Below you will find band gap and ionisation energy of 7 films that contain oxygen. The numbers come from r2SCAN calculations run in VASP. All structures used here come from an earlier relaxation with PBEsol.

| crystal | crystal structure | film | band gap (eV) | ionisation energy (eV) |
|---|---|---|---|---|
| La2O3(10-11) | P-3m1 | 11.8 Å | 1.30 | 2.14 |
| KTi2AlO6(110) | Amm2 | 6.4 Å | 0.72 | 3.98 |
| TiO2(110) | I4_1/amd | 6.7 Å | 2.58 | 6.81 |
| Ta2O5(110) | Cmmm | 11.1 Å | 2.84 | 6.81 |
| Al2O3(0001) | R-3c | 6.5 Å | 5.92 | 7.37 |
| SnO2(100) | rutile | 11.9 Å | 2.07 | 8.45 |
| GeSnO4(100) | P-42_1m | 4.6 Å | 3.09 | 8.84 |

Sorting by band gap mostly sorts by ionisation energy as well: crystals with a larger band gap generally show a higher ionisation energy. Ta2O5(110) and SnO2(100) are a case where it does not hold. Ta2O5(110) has 2.84 eV for band gap and SnO2(100) has 2.07 eV, yet the ionisation energy of Ta2O5(110) is lower, at 6.81 eV against 8.45 eV. The band gap is largest for Al2O3(0001), at 5.92 eV, and smallest for KTi2AlO6(110), at 0.72 eV.